**Change in volume per atom and distance to the site's neighbours for a set of point defects in crystals that contain cobalt**

LDA calculations in Quantum ESPRESSO gave the change in volume per atom and distance to the site's neighbours listed here for 11 point defects in crystals that contain cobalt.

| crystal | crystal structure | defect | change in volume (%) | mean distance to neighbours (Å) |
|---|---|---|---|---|
| CoNiSi2 | Pmn2_1 | 25% Sb, −1.5% biaxial strain in the (100) plane | 9.53 | 2.554 |
| CoNiSi4 | P4/mmm | 25% As, −1% biaxial strain in the (001) plane | 4.89 | 2.362 |
| CoNiGe2 | Pmc2_1 | 25% Li | 1.42 | 2.550 |
| Ti4Co7Ge6 | Im-3m | 7.14% Ru | 1.29 | 2.411 |
| Co3Pd | Pmm2 | 16.7% Cu | 0.95 | 2.528 |
| CoNi | P4/mmm | 25% Fe | 0.90 | 2.428 |
| Co3S4 | Fd-3m | 16.7% Ni | 0.75 | 2.110 |
| Al8Co3Ir5 | Amm2 | 20% Pd | 0.59 | 2.574 |
| Co4SiGe3 | R3 | 25% Fe, −1% biaxial strain in the (0001) plane | 0.15 | 2.570 |
| MnCo2 | CdI2 type | Ni-doped, cell of 27 atoms | -0.04 | 2.402 |
| Fe2CoNi | P4/mmm | 25% Li | -0.17 | 2.560 |

Al8Co3Ir5 with 20% Pd has the largest distance to the site's neighbours in the table, 2.574 Å, and Co3S4 with 16.7% Ni the smallest, 2.110 Å. Here distance to the site's neighbours and change in volume per atom vary without a clear connection.